Using r2SCAN in GPAW 26.7.0, we obtained the distance to the site's neighbours, maximum gap near the Fermi level and change in volume per atom of 11 point defects in crystals that contain phosphorus. The table shows them.

```
crystal     crystal structure                      defect  mean distance to neighbours (Å)  max. gap near the Fermi level (eV)  change in volume (%)
In5As4P                    Cm                      20% Zn                            2.435                                0.56                -5.144
AlGa4As2P3               Imm2                      25% Ge                            2.439                                0.67                 1.266
Na3P                 P6_3/mmc  Te-doped, cell of 24 atoms                            3.248                                0.71                 6.135
CdGeP2                  I-42d                      25% In                            2.565                                0.81                 1.906
SrZn2P2                 P-3m1  Au-doped, cell of 30 atoms                            2.580                                0.90                 0.647
AlIn3AsP3                P3m1                    8.33% Si                            2.511                                0.94                 0.474
Al2In2AsP3                 Pm  Si-doped, cell of 32 atoms                            2.484                                1.03                -0.205
AlIn2AsP2                P3m1  Te-doped, cell of 24 atoms                            2.834                                1.07                 2.614
Al2AsP                     Pm                     16.7% S                            2.458                                1.53                -0.494
Al6As5P                    Pm  Zn-doped, cell of 24 atoms                            2.428                                1.62                -0.147
Al3As2P                    Cm  Cd-doped, cell of 36 atoms                            2.572                                1.77                 1.107
```

In most cases, a larger change in volume per atom goes with a larger distance to the site's neighbours. An exception is AlGa4As2P3 with 25% Ge. Its change in volume per atom of 1.266 % is larger than the 0.474 % of AlIn3AsP3 with 8.33% Si. Its distance to the site's neighbours of 2.439 Å is smaller than the 2.511 Å of AlIn3AsP3 with 8.33% Si. The distance to the site's neighbours is largest for Te-doped Na3P, at 3.248 Å, and smallest for Zn-doped Al6As5P, at 2.428 Å. On average, the distance to the site's neighbours is 2.520 Å for the 8 crystals that contain arsenic. For the rest, it is 2.798 Å.